### Minimum direct gap, density and mean nearest-neighbour distance calculated for crystals of two elements

This table reports the minimum direct gap, density and mean nearest-neighbour distance of 15 crystals of two elements, calculated with PW91 using SIESTA.

<table>
<tr><th>crystal</th><th>structure</th><th>minimum direct gap (eV)</th><th>density (g/cm³)</th><th>mean nearest-neighbour distance (Å)</th></tr>
<tr><td>LaCl3</td><td>P6_3/m</td><td>3.8</td><td>3.825</td><td>2.9605</td></tr>
<tr><td>Li3Bi</td><td>Fm-3m</td><td>0.9</td><td>4.954</td><td>2.9247</td></tr>
<tr><td>CaBr2</td><td>Pnnm</td><td>4.6</td><td>3.303</td><td>2.9113</td></tr>
<tr><td>MgSe</td><td>wurtzite</td><td>2.6</td><td>3.131</td><td>2.6092</td></tr>
<tr><td>Si3Sn</td><td>P-4m2</td><td>0.5</td><td>3.464</td><td>2.4702</td></tr>
<tr><td>SiGe</td><td>wurtzite</td><td>0.4</td><td>3.746</td><td>2.4342</td></tr>
<tr><td>Si7Ge5</td><td>P3m1</td><td>0.3</td><td>3.505</td><td>2.4149</td></tr>
<tr><td>OsSi</td><td>P2_13</td><td>0.6</td><td>13.049</td><td>2.3936</td></tr>
<tr><td>ZnS2</td><td>Pa-3</td><td>1.7</td><td>3.949</td><td>2.2626</td></tr>
<tr><td>ZnO</td><td>zinc blende</td><td>0.8</td><td>5.497</td><td>1.9987</td></tr>
<tr><td>TiO2</td><td>P1</td><td>3.6</td><td>1.786</td><td>1.8190</td></tr>
<tr><td>Si3N4</td><td>P31c</td><td>4.6</td><td>3.082</td><td>1.7477</td></tr>
<tr><td>SiO2</td><td>P3_221</td><td>6.0</td><td>2.600</td><td>1.6381</td></tr>
<tr><td>SiO2</td><td>P6_222</td><td>5.7</td><td>2.368</td><td>1.6317</td></tr>
<tr><td>CO2</td><td>C2</td><td>7.3</td><td>2.605</td><td>1.4019</td></tr>
</table>

Across the table, the density ranges from 1.786 g/cm³ for TiO2 to 13.049 g/cm³ for OsSi. Crystals with a higher density tend to have a smaller minimum direct gap. An exception is Li3Bi: its density (4.954 g/cm³) is higher than that of Si7Ge5 (3.505 g/cm³), yet its minimum direct gap, 0.9 eV, is larger than that of Si7Ge5 (0.3 eV).